# Values of minimum direct gap and density across crystals that contain lead

The table lists the minimum direct gap and density of 9 crystals that contain lead, calculated with r2SCAN in GPAW.

| crystal | structure | minimum direct gap (eV) | density (g/cm³) |
|---|---|---|---|
| HfTiPb2O6 | Imm2 | 3.2 | 9.13 |
| SnPb5TeSe5 | P3m1 | 0.5 | 7.77 |
| ZrTi2Pb3O9 | Pmm2 | 2.6 | 7.76 |
| CdPbS2 | I4/mcm | 0.3 | 7.03 |
| PbHCl | P4/nmm | 2.6 | 7.01 |
| Ge2PbTe3 | Immm | 0.5 | 6.96 |
| ZnPbTeSe | P3m1 | 1.4 | 6.10 |
| PbS | zinc blende | 1.4 | 5.54 |
| MgPbTeSe | P3m1 | 2.1 | 4.96 |

The density and the minimum direct gap show no clear relation in this table.